## Change in volume per atom and distance to the site's neighbours of carbon-doped crystals that contain nitrogen

Here are calculated values for 13 carbon-doped crystals that contain nitrogen, covering change in volume per atom and distance to the site's neighbours, obtained with SevenNet-0 using SevenNet 0.13.0.

| crystal | crystal structure | defect | change in volume (%) | mean distance to neighbours (Å) |
|---|---|---|---|---|
| GaAlN2 | P3m1 | C-doped, cell of 32 atoms | 0.86 | 1.95 |
| Sc4In3N7 | C2/m | C-doped, cell of 28 atoms | 0.75 | 2.30 |
| Ca3BN3 | P4/mmm | C-doped, cell of 28 atoms | 0.70 | 1.43 |
| ScIn3N4 | P-43m | C-doped, cell of 32 atoms | 0.79 | 2.20 |
| Ge3Sn3N8 | P-6 | C-doped, cell of 28 atoms | 0.40 | 1.99 |
| Sc5AlN6 | C2/m | C-doped, cell of 24 atoms | 1.63 | 2.25 |
| ScInN2 | P2/m | C-doped, cell of 24 atoms | 0.67 | 2.31 |
| MgTiN2 | Pnma | C-doped, cell of 32 atoms | 0.82 | 2.11 |
| TiN | NiAs type | C-doped, cell of 36 atoms | 0.15 | 2.12 |
| ZrHfTiN3 | Imm2 | C-doped, cell of 30 atoms | 0.38 | 2.24 |
| ScAl5N6 | R3 | C-doped, cell of 24 atoms | 0.97 | 1.99 |
| Sc3HfN4 | Pm-3m | C-doped, cell of 32 atoms | 0.95 | 2.26 |
| Si5Ge7N16 | P1 | C-doped, cell of 28 atoms | 1.29 | 1.83 |

- C-doped ScInN2 has the largest distance to the site's neighbours in the table at 2.31 Å, while C-doped Ca3BN3 has the smallest at 1.43 Å.
- In this table the change in volume per atom and the distance to the site's neighbours show no clear relation to each other.
- The 6 crystals that contain scandium have a mean distance to the site's neighbours of 2.22 Å, against 1.95 Å for the rest.